### Table of densities of states near the Fermi level for crystals that contain nickel

Here we collect the densities of states near the Fermi level of 20 crystals that contain nickel. The values come from calculations with vdW-DF-cx, run in SIESTA. A separate relaxation with r2SCAN gave the crystal structures used here. Unlike the other columns, the mean atomic mass is not computed. It is fixed by the formula.

| crystal | structure | mean atomic mass (u) | DOS within 0.2 eV of the Fermi level (states/eV per atom) |
|---|---|---|---|
| CoNiPtSi6 | P3m1 | 53 | 0.19 |
| CoNiPdSi6 | P3m1 | 44 | 0.21 |
| La2NiO4 | I4/mmm | 57 | 0.24 |
| CoNiIrSi6 | P3m1 | 53 | 0.24 |
| NiPtSi2 | Pmc2_1 | 77 | 0.26 |
| NiRuGe2 | Pmc2_1 | 76 | 0.28 |
| Ni3RuSiGe3 | Pm | 65 | 0.30 |
| Ni3IrSiGe3 | Pm | 77 | 0.31 |
| TiNiSiGe | Pmn2_1 | 52 | 0.31 |
| Ni3PdSiGe3 | Pm | 66 | 0.31 |
| Ni3PtSiGe3 | Pm | 77 | 0.33 |
| CoNi3SiGe3 | Pm | 60 | 0.34 |
| CoNiRuSi6 | P3m1 | 43 | 0.35 |
| NbNi3 | I4/mmm | 67 | 0.43 |
| Ni3Au3Sn2 | Pm | 126 | 0.54 |
| HfNi2Si | Pmma | 81 | 0.54 |
| Ni2Si | P6_3/mmc | 48 | 0.57 |
| NiCu2 | Immm | 62 | 0.59 |
| ZrNi2Si2 | I4/mmm | 53 | 0.59 |
| Co2Ni | Cm | 59 | 0.96 |

The density of states near the Fermi level and the mean atomic mass show no clear relation in this table. In this table, the density of states near the Fermi level of Co2Ni is the highest, at 0.96 states/eV per atom. That of CoNiPtSi6 is the lowest, at 0.19 states/eV per atom. Some of these crystals exist only on paper. Calculations of this kind do not show which of them can be made.